Values of distance to the site's neighbours and maximum atomic spin moment in iron-doped crystals that contain germanium

The distance to the site's neighbours and maximum atomic spin moment in this table rest on calculations with r2SCAN in the unnamed code and cover 8 iron-doped crystals that contain germanium.

| crystal | crystal structure | defect | mean distance to neighbours (Å) | max. spin moment of an atom (μB) |
|---|---|---|---|---|
| Ni2Ge | P6_3/mmc | Fe-doped, cell of 36 atoms | 2.538 | 2.2 |
| Al2SiGeO7 | Cm | Fe-doped, cell of 44 atoms | 1.754 | 2.8 |
| Ge3N4 | P6_3/m | Fe-doped, cell of 42 atoms | 1.858 | 3.1 |
| GeO2 | P4_12_12 | Fe-doped, cell of 24 atoms | 1.771 | 3.1 |
| Ni8Ge | I4/mmm | Fe-doped, cell of 27 atoms | 2.476 | 3.1 |
| MnCo2Ge | Heusler | Fe-doped, cell of 32 atoms | 2.460 | 3.3 |
| Zn2SiGeAs4 | I-4 | Fe-doped, cell of 32 atoms | 2.402 | 3.3 |
| ZnGeAs2 | I-42d | Fe-doped, cell of 32 atoms | 2.399 | 3.4 |

No clear pattern connects the distances to the site's neighbours in this table with the maximum atomic spin moments.